**Density and volume per atom for a set of crystals of space group P-3m1 that contain aluminium**

The following table collects the calculated density and volume per atom of 12 crystals of space group P-3m1 that contain aluminium. The calculations were carried out in the unnamed plane-wave code at the PBE level. The column of mean atomic masses does not derive from the calculations. It follows from the composition given by the formula.

```
crystal   mean atomic mass (u)  density (g/cm³)  volume per atom (Å³)
LaAl2Sb2                  87.3              5.2                  28.1
AlAs5                     66.9              4.6                  24.0
Al2As3                    55.7              4.8                  19.3
Al                        27.0              2.7                  16.5
AlPd4                     90.5              9.9                  15.2
LiAl2O3                   18.2              2.1                  14.6
Al2Ni                     37.6              4.5                  13.9
VAl4N2                    26.7              3.3                  13.4
Al3Ni2Pd                  50.8              6.5                  13.0
Sc5AlN6                   28.0              4.2                  11.0
HfAl5N6                   33.1              6.1                   9.1
CrAl5N6                   22.6              4.4                   8.6
```

The highest density in the table belongs to AlPd4, with 9.9 g/cm³, and the lowest to LiAl2O3, with 2.1 g/cm³. A higher mean atomic mass goes, as a rule, with a higher density. A counterexample is provided by AlAs5 and HfAl5N6. The mean atomic mass is 66.9 u for AlAs5 and 33.1 u for HfAl5N6, so that of AlAs5 is higher. The density is 4.6 g/cm³ for AlAs5 and 6.1 g/cm³ for HfAl5N6, so that of AlAs5 is lower. The atoms of AlAs5 take up more room than those of HfAl5N6, at 24.0 Å³ against 9.1 Å³ per atom. This is the reason why AlAs5 is less dense despite its heavier atoms. Likewise, LaAl2Sb2 has a higher mean atomic mass than Al3Ni2Pd, at 87.3 u compared with 50.8 u, but the density of LaAl2Sb2 (5.2 g/cm³) is lower than that of Al3Ni2Pd (6.5 g/cm³). Density equals mean atomic mass over volume per atom. The volume per atom is 28.1 Å³ for LaAl2Sb2 and 13.0 Å³ for Al3Ni2Pd, and the larger volume of LaAl2Sb2 more than compensates for its heavier atoms. That is why LaAl2Sb2 is the less dense crystal.